This table holds calculated density of states near the Fermi level and Fermi velocity for 17 crystals that contain bismuth. The method is r2SCAN, and the program is GPAW. The column of mean atomic mass follows directly from each formula.

| crystal | mean atomic mass (u) | DOS within 0.2 eV of the Fermi level (states/eV per atom) | mean Fermi velocity (×10⁵ m/s) |
|---|---|---|---|
| LiMgBi (half-Heusler) | 80 | 0.200 | 6.311 |
| PdBi (NiAs type) | 158 | 0.432 | 8.993 |
| TlBi (zinc blende) | 207 | 0.209 | 6.814 |
| PdBi (CsCl type) | 158 | 0.380 | 10.752 |
| InBi (P4/nmm) | 162 | 0.222 | 6.183 |
| InAgBi (Imm2) | 144 | 0.414 | 9.871 |
| InIrBi (half-Heusler) | 172 | 0.456 | 7.050 |
| MgCuBi (half-Heusler) | 99 | 0.151 | 7.631 |
| AgBi3 (Cmmm) | 184 | 0.521 | 8.326 |
| BiTe (rock salt) | 168 | 0.774 | 12.049 |
| TlBi2 (P6/mmm) | 207 | 0.468 | 10.635 |
| Zn3Bi (I4/mmm) | 101 | 0.290 | 13.716 |
| Ag2BiSb (P-6m2) | 137 | 0.416 | 8.212 |
| Ni2BiAs (P-6m2) | 100 | 0.562 | 5.935 |
| InBi (rock salt) | 162 | 0.620 | 10.920 |
| InAuBi (half-Heusler) | 174 | 0.575 | 8.372 |
| SrBi (Cmcm) | 148 | 0.720 | 4.298 |

Here Fermi velocity says little about mean atomic mass.